The table below lists the change in volume per atom and distance to the site's neighbours of 6 nickel-doped crystals, as calculated with EAM in LAMMPS.

| crystal | crystal structure | defect | change in volume (%) | mean distance to neighbours (Å) |
|---|---|---|---|---|
| CuAu2 | P-3m1 | Ni-doped, cell of 27 atoms | -0.1 | 2.7558 |
| AuPd | R-3m | Ni-doped, +1% biaxial strain in the (0001) plane, cell of 32 atoms | -0.4 | 2.7929 |
| Mo | bcc | Ni-doped, cell of 32 atoms | -0.5 | 2.6879 |
| PtMo3 | Pm-3n | Ni-doped, cell of 32 atoms | -0.6 | 2.7919 |
| ZrMo2 | cubic Laves | Ni-doped, cell of 24 atoms | -1.0 | 2.6008 |
| CoAg | R-3m | Ni-doped, cell of 32 atoms | -1.1 | 2.6672 |

The distances to the site's neighbours range from 2.6008 Å for Ni-doped ZrMo2 to 2.7929 Å for Ni-doped AuPd. The distances to the site's neighbours roughly follow the changes in volume per atom, with the larger distances to the site's neighbours found mostly among the crystals of larger change in volume per atom. This does not hold for Ni-doped CuAu2 compared with Ni-doped AuPd. With a larger change in volume per atom, -0.1 % versus -0.4 %, Ni-doped CuAu2 nonetheless has a smaller distance to the site's neighbours, 2.7558 Å versus 2.7929 Å.